Calculated values (PET-MAD-S 1.6+D3(BJ), UPET 0.3.1) of the elastic constant C13, lattice parameter a, elastic constant C11 and Young's modulus are listed for 9 crystals of space group P3m1 that contain arsenic.

| crystal | C13 (GPa) | a (Å) | C11 (GPa) | Young's modulus (GPa) |
|---|---|---|---|---|
| In6As5P | 33.4 | 4.2576 | 97 | 69.4 |
| In3As2P | 37.1 | 4.2443 | 101 | 66.9 |
| AlInAsP | 35.1 | 4.0560 | 115 | 85.6 |
| AlGa4InAs6 | 29.5 | 4.0273 | 118 | 93.4 |
| AlGa2As3 | 32.4 | 3.9925 | 130 | 101.4 |
| Al6As5P | 33.1 | 3.9651 | 135 | 104.4 |
| Ga6As5P | 27.6 | 3.9474 | 131 | 105.9 |
| Ga3As2P | 32.2 | 3.9216 | 137 | 108.9 |
| GaInAsN | 64.5 | 3.7433 | 144 | 105.3 |

The lattice parameter a tends to be smaller where the Young's modulus is higher. An exception: the Young's modulus of In6As5P is higher than that of In3As2P (69.4 GPa against 66.9 GPa), but its lattice parameter a is larger (4.2576 Å against 4.2443 Å). The 5 crystals that contain gallium have a mean Young's modulus of 103.0 GPa, the others one of 81.6 GPa.